# A table of Young's modulus, lattice parameter c and maximum zone-centre phonon frequency without LO shift for crystals of space group Amm2

Below are 8 crystals of space group Amm2. For each one the table gives the Young's modulus, lattice parameter c and maximum zone-centre phonon frequency without LO shift, as calculated with Stillinger-Weber in LAMMPS.

| crystal | Young's modulus (GPa) | c (Å) | max. phonon at Γ, no LO shift (cm⁻¹) |
|---|---|---|---|
| Cd7HgTe2Se6 | 66 | 12.34 | 248.98 |
| Hg4TeSe2S | 48 | 12.24 | 323.85 |
| ZnHg3TeSe2S | 54 | 12.08 | 392.74 |
| CdHg3SeS3 | 69 | 11.82 | 350.61 |
| Zn2Cd2TeSeS2 | 86 | 11.73 | 419.96 |
| Zn7HgTe2Se6 | 78 | 11.72 | 321.87 |
| Zn4TeSe2S | 90 | 11.48 | 413.51 |
| Zn3CdSeS3 | 95 | 11.23 | 449.06 |

The highest maximum zone-centre phonon frequency without LO shift in the table belongs to Zn3CdSeS3 (449.06 cm⁻¹). The lowest maximum zone-centre phonon frequency without LO shift belongs to Cd7HgTe2Se6 (248.98 cm⁻¹). In most cases, the crystals with a higher maximum zone-centre phonon frequency without LO shift show a smaller lattice parameter c. Exceptions exist. Take ZnHg3TeSe2S: its maximum zone-centre phonon frequency without LO shift, 392.74 cm⁻¹, is higher than that of Zn7HgTe2Se6, 321.87 cm⁻¹. Yet its lattice parameter c, 12.08 Å, is larger than that of Zn7HgTe2Se6, 11.72 Å. Of the crystals listed, 5 contain mercury. Their mean maximum zone-centre phonon frequency without LO shift is 327.61 cm⁻¹, while the others have a mean of 427.51 cm⁻¹.